## Crystals of space group P2_1/m that contain sulfur and their calculated band gaps

Calculations with LDA in FLEUR give the band gaps for the 10 crystals of space group P2_1/m that contain sulfur in the table below. The crystal structures used here had been relaxed beforehand with PBE+D3(BJ). Note the difference in origin: the mean atomic mass follows from the formula, while the other values were calculated.

```
crystal   band gap (eV)  mean atomic mass (u)
ZrS3              0.881                 46.85
Mo2SeS3           0.619                 61.18
HfS3              0.834                 68.67
Sn2SeS3           0.667                 68.76
SnSeS             0.469                 76.58
Sn2TeS3           0.000                 76.87
In2SeS            0.545                 85.17
HfTeS2            0.000                 92.55
Sb2TeSeS          0.000                 96.43
Pt2Se3S           0.000                109.86
```

A similar mean atomic mass does not guarantee a similar band gap. SnSeS has 76.58 u and Sn2TeS3 has 76.87 u, but their band gaps are 0.469 eV and 0.000 eV. The mean atomic mass and the band gap tend to move in opposite directions: crystals with a higher mean atomic mass usually have a smaller band gap. HfS3 and Mo2SeS3 go against the tendency. Although the mean atomic mass of HfS3 is higher (68.67 u versus 61.18 u), its band gap is larger than that of Mo2SeS3 (0.834 eV versus 0.619 eV). Splitting the table in two, we find a mean band gap of 0.000 eV for the 3 crystals that contain tellurium and of 0.574 eV for the rest.